Table of elastic constant C13, density and minimum optical phonon frequency for crystals that contain iodine

This entry gives the calculated elastic constant C13, density and minimum optical phonon frequency for 9 crystals that contain iodine, obtained with PET-OMat-S in UPET 0.3.1.

<table>
<tr><th>crystal</th><th>structure</th><th>C13 (GPa)</th><th>density (g/cm³)</th><th>min. optical phonon at Γ (cm⁻¹)</th></tr>
<tr><td>MnZnPI</td><td>P3m1</td><td>-10.10</td><td>5.105</td><td>32.90</td></tr>
<tr><td>MnNiPI</td><td>P3m1</td><td>7.03</td><td>6.052</td><td>34.77</td></tr>
<tr><td>Na4SrSe2I2</td><td>P4/mmm</td><td>12.60</td><td>2.995</td><td>-25.74</td></tr>
<tr><td>NaLaSbI</td><td>P4/mmm</td><td>12.82</td><td>4.841</td><td>36.23</td></tr>
<tr><td>CoNiPI</td><td>P3m1</td><td>16.66</td><td>5.660</td><td>81.97</td></tr>
<tr><td>CuAuI2</td><td>R3m</td><td>28.48</td><td>6.841</td><td>19.42</td></tr>
<tr><td>Cu2IBr</td><td>R3m</td><td>28.97</td><td>5.413</td><td>28.74</td></tr>
<tr><td>Co2PI</td><td>P-6m2</td><td>74.20</td><td>7.192</td><td>67.45</td></tr>
<tr><td>Ni8PI</td><td>P-4</td><td>125.89</td><td>8.306</td><td>29.55</td></tr>
</table>

In most pairs of crystals, the one with the higher density also has the higher elastic constant C13. Compared with Na4SrSe2I2, MnZnPI has a higher density (5.105 g/cm³ against 2.995 g/cm³) and still an elastic constant C13 that is lower (-10.10 GPa against 12.60 GPa). The tendency fails for MnNiPI and NaLaSbI too. Here MnNiPI has the higher density, 6.052 g/cm³ against 4.841 g/cm³, but its elastic constant C13 (7.03 GPa) is lower than that of NaLaSbI (12.82 GPa). The elastic constant C13 ranges from -10.10 GPa for MnZnPI to 125.89 GPa for Ni8PI. In the phonon table, a minus sign denotes an imaginary frequency. The presence of one means that the structure does not remain stable in this form.